For 8 crystals of space group P3m1 that contain oxygen, the band gaps were calculated with WC, using GPAW 26.7.0, and the results are collected in the following table. The crystal structures had been relaxed with r2SCAN before these calculations were made. It should be kept in mind that the mean atomic mass depends only on the formula and is not a computed result.

```
crystal    band gap (eV)  mean atomic mass (u)
InCdCuO3            0.00                 56.46
TiSi2SnO8           3.51                 29.23
Zn2HgO3             0.00                 63.22
TiSn3O8             2.37                 44.33
TiSi3O8             4.24                 21.68
TiSiSn2O8           3.05                 36.78
GaCdCuO3            0.00                 48.95
ZnCdO2              0.00                 52.45
```

The mean atomic mass and the band gap are seen to move in opposite directions in most cases, so that crystals with a higher mean atomic mass tend to show a smaller band gap. Averaged over the 4 crystals that contain titanium, the band gap comes to 3.29 eV, against 0.00 eV for the crystals that do not.

It is known that WC usually gives band gaps smaller than those measured.